On the minimum direct gap and electron affinity of films that contain cadmium

Below are minimum direct gap and electron affinity of 10 films that contain cadmium, all computed with LDA using VASP 6.6.1. Structures were relaxed beforehand with PBE.

| crystal | crystal structure | film | minimum direct gap (eV) | electron affinity (eV) |
|---|---|---|---|---|
| Cd4SeS3(010) | Cm | 4.2 Å | 2.18 | 4.1 |
| Zn2CdSe2S(010) | Cm | 4.1 Å | 2.17 | 4.0 |
| CdBiS2Br(110) | C2/m | 7.8 Å | 1.91 | 4.5 |
| ZnCd2SeS2(11-20) | P3m1 | 8.3 Å | 1.53 | 4.6 |
| Cd3SeS2(11-20) | P3m1 | 8.5 Å | 1.40 | 4.7 |
| BeCdTeSe(11-20) | P3m1 | 12.5 Å | 1.39 | 4.3 |
| CdS(110) | zinc blende | 10.5 Å | 1.38 | 4.8 |
| HgCdSe2(11-20) | P3m1 | 8.8 Å | 0.96 | 4.9 |
| HgCdTe2(11-20) | R3m | 9.4 Å | 0.81 | 4.5 |
| CdPdO2(110) | Pmna | 5.3 Å | 0.70 | 4.9 |

A larger electron affinity mostly goes with a smaller minimum direct gap. An exception: Cd3SeS2(11-20) has the larger electron affinity (4.7 eV against 4.5 eV for HgCdTe2(11-20)) but a larger minimum direct gap (1.40 eV against 0.81 eV).